## Density and mean nearest-neighbour distance in crystals of space group Cm that contain phosphorus

I ran r2SCAN calculations in the unnamed plane-wave code for 15 crystals of space group Cm that contain phosphorus, and the table collects the resulting density and mean nearest-neighbour distance. The mean atomic mass is not a result of the calculations. I read it off the formula.

| crystal | density (g/cm³) | mean nearest-neighbour distance (Å) | mean atomic mass (u) |
|---|---|---|---|
| AlGa4Sb3P2 | 4.8 | 2.4811 | 73 |
| B2AsP | 4.2 | 1.9881 | 32 |
| AlGa5P6 | 3.8 | 2.3617 | 47 |
| W2P3N | 9.0 | 2.0371 | 79 |
| Al2In2AsP3 | 4.0 | 2.4319 | 56 |
| GaB3P2N2 | 3.6 | 1.6770 | 24 |
| Ag10P2S8ICl3 | 5.1 | 2.3588 | 68 |
| Al3Ga2InAs2P4 | 3.8 | 2.3948 | 51 |
| AlGa3SbAsP2 | 4.5 | 2.4167 | 62 |
| Si2SnPbAs2P2 | 6.2 | 2.6040 | 74 |
| Ga2In2Sb3P | 5.4 | 2.5615 | 96 |
| Ga6PN5 | 5.5 | 1.8009 | 43 |
| Al2GaSb2P | 4.2 | 2.4744 | 66 |
| Al4AsP3 | 2.7 | 2.3796 | 34 |
| In4As2PN | 5.6 | 2.3851 | 82 |

- If I sort the table by density, W2P3N comes out on top at 9.0 g/cm³ and Al4AsP3 at the bottom at 2.7 g/cm³.
- Crystals with a higher mean atomic mass mostly turn out to have a higher density as well.
- The rule does not hold for Al2GaSb2P compared with Ga6PN5. Its mean atomic mass is higher (66 u versus 43 u), but its density is lower (4.2 g/cm³ versus 5.5 g/cm³).
- I find the comparison between Al2GaSb2P and Ga6PN5 instructive. Al2GaSb2P has the heavier atoms, but each takes up 25.964 Å³, against 13.127 Å³ in Ga6PN5. Since density is the mean atomic mass divided by the volume per atom, that larger volume is what makes Al2GaSb2P the less dense crystal.
- If I separate the 7 crystals that contain aluminium from the others, their mean density comes to 4.0 g/cm³, compared with 5.6 g/cm³.